Maximum shift of a host atom, outward shift of the neighbours and defect formation energy for a set of point defects in crystals that contain hafnium

Here we compare 19 point defects in crystals that contain hafnium. For each one the table gives the maximum shift of a host atom, outward shift of the neighbours and defect formation energy. The values come from MACE-MPA-0 calculations in MACE.

| crystal | crystal structure | defect | max. shift of a host atom (Å) | mean outward shift of neighbours (Å) | defect formation energy (eV) |
|---|---|---|---|---|---|
| Sr2HfTiO6 | I4/m | Ti-on-Sr antisite, cell of 30 atoms | 0.7 | −0.07 | 2.565 |
| Zr2HfSiO8 | I-4 | O vacancy (4-fold site), cell of 23 atoms | 0.2 | −0.06 | 5.629 |
| ZrHfN2 | P-6m2 | Hf-on-Zr antisite, cell of 36 atoms | 0.0 | −0.03 | −0.144 |
| ZrHf3O8 | I-42m | O vacancy (10-fold site), cell of 23 atoms | 0.2 | −0.02 | 5.776 |
| Hf2GaSb3 | P-4m2 | Sb vacancy (9-fold site), cell of 23 atoms | 0.0 | 0.00 | 2.659 |
| HfTiNbN3 | I4mm | N vacancy (next to 4 Hf, 1 Nb and 1 Ti), cell of 29 atoms | 0.1 | 0.01 | 2.813 |
| ZrHf4N5 | R-3m | N vacancy (site 2 of 3), cell of 39 atoms | 0.0 | 0.02 | 3.210 |
| HfTi3N4 | C2/m | Hf-on-Ti antisite (site 1 of 2), cell of 32 atoms | 0.1 | 0.03 | −0.014 |
| HfNbN2 | P-3m1 | N vacancy (next to 6 Hf), cell of 31 atoms | 0.0 | 0.03 | 2.985 |
| Zr3HfO8 | P-4m2 | Zr-on-Hf antisite, cell of 48 atoms | 0.0 | 0.03 | 0.585 |
| HfN | I4/mmm | Hf vacancy, +0.75% biaxial strain in the (001) plane, cell of 31 atoms | 0.1 | 0.05 | −1.645 |
| HfTaNbC3 | P3m1 | Nb vacancy, cell of 23 atoms | 0.1 | 0.06 | 5.529 |
| HfTaC2 | R-3m | Hf vacancy, cell of 27 atoms | 0.1 | 0.08 | 5.859 |
| ZrHf2C3 | P-3m1 | Hf vacancy, cell of 23 atoms | 0.1 | 0.10 | 8.236 |
| Hf4TaC5 | I4/m | C vacancy (next to 4 Hf and 2 Ta), cell of 29 atoms | 0.2 | 0.10 | 1.265 |
| ZrHfO4 | I-4m2 | Zr vacancy, cell of 29 atoms | 0.2 | 0.17 | 15.580 |
| Zr2HfSnS8 | C2/m | S vacancy (next to 1 Hf, 1 Sn and 1 Zr), cell of 23 atoms | 0.4 | 0.20 | 1.230 |
| HfSi7C8 | Pm | Si-on-C antisite (site 2 of 8), cell of 32 atoms | 0.4 | 0.28 | 3.197 |
| BaHfCCl | R3m | Cl-on-C antisite, cell of 28 atoms | 0.4 | 0.38 | −1.168 |

Compare the defect formation energy with the maximum shift of a host atom. No clear trend links them in this set. Group the crystals. Those that contain oxygen (5 of them) average 6.027 eV in defect formation energy. The remaining ones average 2.429 eV.

We treat the defects as neutral. The energies refer to atoms exchanged with the pure elements.